The formation energy and volume per atom of selected crystals of space group P3m1 that contain tellurium, as calculated

What follows is a table of formation energy and volume per atom for 7 crystals of space group P3m1 that contain tellurium, computed with SIESTA at the LDA level. The mean atomic mass is included for reference and comes from the formula, not from the calculations.

| crystal | formation energy (eV/atom) | mean atomic mass (u) | volume per atom (Å³) |
|---|---|---|---|
| W4TeSe5S2 | -0.58 | 110.2 | 19.479 |
| NbWTe2SeS | -0.55 | 107.2 | 21.892 |
| Ti2TeSe3 | -0.94 | 76.7 | 22.262 |
| Mo2Te3Se | -0.35 | 108.9 | 22.973 |
| In2TeSe | -0.38 | 109.1 | 31.101 |
| GaInTe2 | -0.28 | 109.9 | 31.659 |
| HgCdTe2 | -0.20 | 142.1 | 33.510 |

Among the crystals listed, the largest volume per atom belongs to HgCdTe2 (33.510 Å³) and the smallest volume per atom to W4TeSe5S2 (19.479 Å³). A higher formation energy mostly goes together with a larger volume per atom in this set, with some exceptions. One departure from this trend is W4TeSe5S2: its formation energy of -0.58 eV/atom is higher than that of Ti2TeSe3 (-0.94 eV/atom), yet its volume per atom, 19.479 Å³, is smaller than the 22.262 Å³ of Ti2TeSe3.